## Crystals that contain bromine: band gap and density

For 9 crystals that contain bromine we tabulate the band gap and density. These are computed results, obtained with r2SCAN+D4 using VASP 6.6.1.

| crystal | band gap (eV) | density (g/cm³) |
|---|---|---|
| KBr (P6_3/mmc) | 4.78 | 2.231 |
| RbCaIBr2 (Pmma) | 4.22 | 3.478 |
| Cs3SbBr6 (Fm-3m) | 3.16 | 3.607 |
| TeBr2 (rutile) | 1.00 | 3.714 |
| Cs3BiBr6 (Fm-3m) | 3.84 | 3.817 |
| SbBr3 (C2/m) | 2.48 | 4.387 |
| Zn2BrN (P3m1) | 0.44 | 5.305 |
| CdHgI2Br2 (Pmm2) | 1.86 | 5.396 |
| InSb2BrO4 (P4/mmm) | 1.23 | 6.691 |

There is a tendency, rather than a strict rule, for a higher density to accompany a smaller band gap. One case running against this is SbBr3, whose density (4.387 g/cm³) exceeds that of TeBr2 (3.714 g/cm³) while its band gap (2.48 eV) is larger than that of TeBr2 (1.00 eV). The density ranges from 2.231 g/cm³ for KBr up to 6.691 g/cm³ for InSb2BrO4.